Minimum direct gap, ionisation energy and electron affinity of films with (001) faces

The table lists minimum direct gap, ionisation energy and electron affinity for 7 films with (001) faces, calculated with HSE06 in VASP 6.6.1. The calculations use structures relaxed previously with PBEsol.

| crystal | crystal structure | film | minimum direct gap (eV) | ionisation energy (eV) | electron affinity (eV) |
|---|---|---|---|---|---|
| NaBH4(001) | P4_2/nmc | 14.5 Å | 6.929 | 7.718 | 0.789 |
| KF(001) | rock salt | 5.3 Å | 6.617 | 7.481 | 0.864 |
| CsCl(001) | – | 14 Å, Cs at the surface | 5.855 | 6.738 | 0.899 |
| CsI(001) | rock salt | 3.8 Å | 4.734 | 6.029 | 1.295 |
| Si(001) | diamond | 4.1 Å, H-capped | 3.385 | 6.178 | 3.157 |
| CdAs(001) | Pbca | 8.0 Å | 1.490 | 5.029 | 3.569 |
| PbSe(001) | – | 9 Å, Pb at the surface | 1.338 | 4.852 | 3.514 |

The electron affinity ranges from 0.789 eV for NaBH4(001) to 3.569 eV for CdAs(001). A larger electron affinity generally goes with a smaller minimum direct gap here, though not in every case. Not every pair fits. Although the electron affinity of CdAs(001) is larger than that of PbSe(001) (3.569 eV, 3.514 eV), its minimum direct gap, 1.490 eV, is larger than the 1.338 eV of PbSe(001).